**Band gaps computed for crystals of three elements**

Table 1 gives calculated values of band gaps for 6 crystals of three elements. The calculations used LDA and were run in VASP. The column of mean atomic masses is derived from the formulas, not from the calculations.

```json
[
  {"crystal": "YAgSb2", "structure": "P4/nmm", "mean atomic mass (u)": 110.07, "band gap (eV)": 0.0},
  {"crystal": "SrPt4Ge12", "structure": "Im-3", "mean atomic mass (u)": 102.32, "band gap (eV)": 0.0},
  {"crystal": "La2InNi2", "structure": "P4/mbm", "mean atomic mass (u)": 102.01, "band gap (eV)": 0.0},
  {"crystal": "Al3InSb4", "structure": "Cm", "mean atomic mass (u)": 85.35, "band gap (eV)": 0.9},
  {"crystal": "GaCuSe2", "structure": "I-42d", "mean atomic mass (u)": 72.80, "band gap (eV)": 0.2},
  {"crystal": "RbCaH3", "structure": "P4/mmm", "mean atomic mass (u)": 25.71, "band gap (eV)": 2.7}
]
```

Crystals with a higher mean atomic mass tend to have a smaller band gap. Al3InSb4 runs against this tendency when compared with GaCuSe2. Its mean atomic mass is higher, with 85.35 u as opposed to 72.80 u. Its band gap, however, is larger, with 0.9 eV as opposed to 0.2 eV.